# Table of calculated distance to the site's neighbours and change in volume per atom for point defects in crystals that contain cadmium

For 9 point defects in crystals that contain cadmium, the distance to the site's neighbours and change in volume per atom were calculated with PBEsol. The calculations were performed with VASP, and the results are collected in the table.

| crystal | crystal structure | defect | mean distance to neighbours (Å) | change in volume (%) |
|---|---|---|---|---|
| TiCdH3F3 | Pmmm | 8.33% O | 1.68 | −0.9 |
| AlInCdO4 | R3m | N-doped, cell of 28 atoms | 1.90 | 0.3 |
| ZnCd4Se2S3 | R3m | 8.33% Al | 2.30 | −0.5 |
| ZnCd2Se2S | Cm | 16.7% Cu | 2.39 | −0.7 |
| Cd2TeSe | R3m | 14.3% P | 2.48 | −2.5 |
| CdHgTeS | P3m1 | As-doped, cell of 32 atoms | 2.56 | 0.3 |
| LiCdSn | P6_3/mmc | 25% Zn | 2.73 | −3.8 |
| CdCu2SiSe4 | I-4 | Tl-doped, cell of 32 atoms | 2.80 | 1.6 |
| MgSc6CdC2 | Fm-3m | Ga-doped, cell of 40 atoms | 3.13 | −1.2 |

The change in volume per atom does not follow the distance to the site's neighbours in any clear way for these crystals. Of the crystals listed, Ga-doped MgSc6CdC2 has the largest distance to the site's neighbours (3.13 Å) and TiCdH3F3 with 8.33% O the smallest distance to the site's neighbours (1.68 Å).